Calculated lattice parameter c, volume per atom, maximum zone-centre phonon frequency without LO shift and band gap of crystals of space group Pmm2 that contain tin

The table below lists the lattice parameter c, volume per atom, maximum zone-centre phonon frequency without LO shift and band gap of 6 crystals of space group Pmm2 that contain tin, all calculated with GFN1-xTB in tblite 0.8.0.

| crystal | c (Å) | volume per atom (Å³) | max. phonon at Γ, no LO shift (cm⁻¹) | band gap (eV) |
|---|---|---|---|---|
| Si7Sn | 5.6938 | 23.0 | 465 | 0.00 |
| Si3GeSnC3 | 4.7231 | 13.8 | 767 | 0.00 |
| Si4Ge3Sn | 5.7442 | 24.0 | 354 | 0.00 |
| Si3Ge4Sn | 5.7469 | 24.1 | 343 | 0.17 |
| Si5Ge6Sn | 5.7319 | 23.8 | 346 | 0.29 |
| Si3SnC4 | 4.5623 | 11.7 | 850 | 1.74 |

Knowing the volume per atom of a crystal in this table tells us little about its band gap.